Crystals that contain gallium: volume per atom and formation energy

This table covers 17 crystals that contain gallium and gives volume per atom and formation energy for each. The values come from PET-OMat-S calculations run in UPET.

```
crystal,structure,volume per atom (Å³),formation energy (eV/atom)
Sc4AlGaN6,C2/m,10.814,-1.463
Sc2GaIn2N5,R3m,11.790,-0.659
GaN,P4_2/mnm,12.298,-0.470
ScGa3N4,Pm,12.472,-0.766
Ga2InN3,C222,13.105,-0.289
Ga4CoIr3,Im-3m,13.848,-0.337
GaPt3,I4/mcm,15.355,-0.444
ZrGaIr4,F-43m,16.763,-0.290
AlGa2P2N,Imm2,17.119,-0.446
Zn4AlGa7,Amm2,18.904,0.027
Al5Ga3B2As10,R3m,21.725,-0.212
Al2GaAs2P,Imm2,22.654,-0.463
LaGaGe,P-6m2,23.622,-0.733
Ga4SbAs2P3,R3m,23.958,-0.188
Ga3InSb2As2,P3m1,28.408,-0.188
GaBiAsP,P3m1,28.579,-0.003
Ga8Sb7P,P3m1,28.769,-0.153
```

Sort the rows by volume per atom, and the formation energy mostly rises along with it. LaGaGe breaks the tendency. With 23.622 Å³, its volume per atom is larger than the 13.105 Å³ of Ga2InN3. Its formation energy of -0.733 eV/atom is lower than the -0.289 eV/atom of Ga2InN3. At the top for volume per atom stands Ga8Sb7P, with 28.769 Å³. At the bottom stands Sc4AlGaN6, with 10.814 Å³.